The shear modulus, maximum zone-centre phonon frequency without LO shift and Debye temperature of 11 crystals that contain aluminium are listed in the table below. All values were calculated with SevenNet-l3i5 in SevenNet.

| crystal | shear modulus (GPa) | max. phonon at Γ, no LO shift (cm⁻¹) | elastic Debye temperature (K) |
|---|---|---|---|
| Al4InN5 (R-3m) | 130 | 882.2 | 786.12 |
| AlGa6N7 (C2/m) | 98 | 620.1 | 597.40 |
| Sc4AlGaN6 (C2/m) | 93 | 714.3 | 673.55 |
| La2AlFeO6 (Fm-3m) | 90 | 683.6 | 536.87 |
| AlInO3 (cubic perovskite) | 86 | 812.9 | 572.34 |
| AlGaInN3 (P2_1) | 80 | 670.9 | 541.02 |
| AlGaInN3 (I4mm) | 73 | 664.4 | 509.14 |
| ZrAl6W (C2/m) | 37 | 327.6 | 341.88 |
| Al2CoAg (P4/mmm) | 33 | 341.8 | 315.52 |
| AlGaCo (half-Heusler) | 27 | 259.3 | 295.82 |
| AlGa2InSe6 (Cm) | 11 | 395.8 | 166.98 |

Crystals with a higher shear modulus tend to have a higher Debye temperature as well. An exception to this tendency is provided by AlGa6N7 and Sc4AlGaN6: AlGa6N7 has the higher shear modulus of the two (98 GPa against 93 GPa), yet its Debye temperature (597.40 K) is lower than that of Sc4AlGaN6 (673.55 K). The highest Debye temperature in the table is found for Al4InN5 (786.12 K), and the lowest Debye temperature for AlGa2InSe6 (166.98 K).